### Table of distance to the site's neighbours and change in volume per atom for sulfur-doped crystals

Below are 10 sulfur-doped crystals. The distance to the site's neighbours and change in volume per atom in the table come from LDA calculations run in SIESTA.

```
crystal    crystal structure                     defect  mean distance to neighbours (Å)  change in volume (%)
SrF2                fluorite  S-doped, cell of 24 atoms                           2.6623                 5.784
MgWO4                   P2/c  S-doped, cell of 24 atoms                           2.1505                 5.768
CdSn5O6                 Pmm2  S-doped, cell of 24 atoms                           2.8067                 2.934
Ga4As3P                P-43m  S-doped, cell of 32 atoms                           2.4656                 1.294
Al3InAs4               P-43m  S-doped, cell of 32 atoms                           2.4947                -0.652
Sn3Te2Se               P-3m1  S-doped, cell of 24 atoms                           2.9283                -0.729
GeSb2Se4                 R3m  S-doped, cell of 28 atoms                           2.9131                -0.733
Sn2TeSe                 R-3m  S-doped, cell of 28 atoms                           2.9154                -0.786
MgAgSb          half-Heusler  S-doped, cell of 24 atoms                           2.7449                -1.389
MgCdI2Br2               Pmm2  S-doped, cell of 24 atoms                           2.4235                -2.743
```

I could not find a consistent link between the distance to the site's neighbours and the change in volume per atom in these data.